# Calculated minimum direct gap, surface energy, ionisation energy and mean nearest-neighbour distance for films with (11-20) faces that contain selenium

For 9 films with (11-20) faces that contain selenium, the minimum direct gap, surface energy, ionisation energy and mean nearest-neighbour distance were computed at the PBE level in the unnamed plane-wave code and are listed here.

| crystal | crystal structure | film | minimum direct gap (eV) | surface energy (J/m²) | ionisation energy (eV) | mean nearest-neighbour distance (Å) |
|---|---|---|---|---|---|---|
| Sc2SeC(11-20) | R3m | 5.7 Å | 0.7 | 0.8 | 3.6 | 2.2038 |
| CdSnTeSe(11-20) | R3m | 6.5 Å | 1.5 | 0.1 | 4.9 | 2.7582 |
| Hg5Te3Se2(11-20) | R3m | 4.6 Å | 1.2 | 0.1 | 5.2 | 2.6970 |
| ZnCdSe2(11-20) | R3m | 16.8 Å | 1.2 | 0.2 | 5.6 | 2.5099 |
| ZnHg2SeS2(11-20) | P3m1 | 4.2 Å | 1.5 | 0.1 | 5.7 | 2.4163 |
| CdHgSeS(11-20) | P3m1 | 4.3 Å | 1.8 | 0.1 | 5.8 | 2.5143 |
| Cd2Hg2SeS3(11-20) | P3m1 | 4.3 Å | 1.8 | 0.2 | 5.8 | 2.4860 |
| ZnSe(11-20) | wurtzite | 8.1 Å | 2.1 | 0.3 | 5.9 | 2.4213 |
| MgZnSe2(11-20) | R3m | 8.3 Å | 2.2 | 0.4 | 6.0 | 2.4638 |

MgZnSe2(11-20) came out with the largest minimum direct gap, 2.2 eV, while Sc2SeC(11-20) had the smallest minimum direct gap, 0.7 eV. In most cases, the crystals with the higher ionisation energy also showed the larger minimum direct gap. ZnCdSe2(11-20) and CdSnTeSe(11-20) went against the tendency. The ionisation energy was higher for ZnCdSe2(11-20) (5.6 eV) than for CdSnTeSe(11-20) (4.9 eV), while the minimum direct gap of ZnCdSe2(11-20) (1.2 eV) was smaller than that of CdSnTeSe(11-20) (1.5 eV).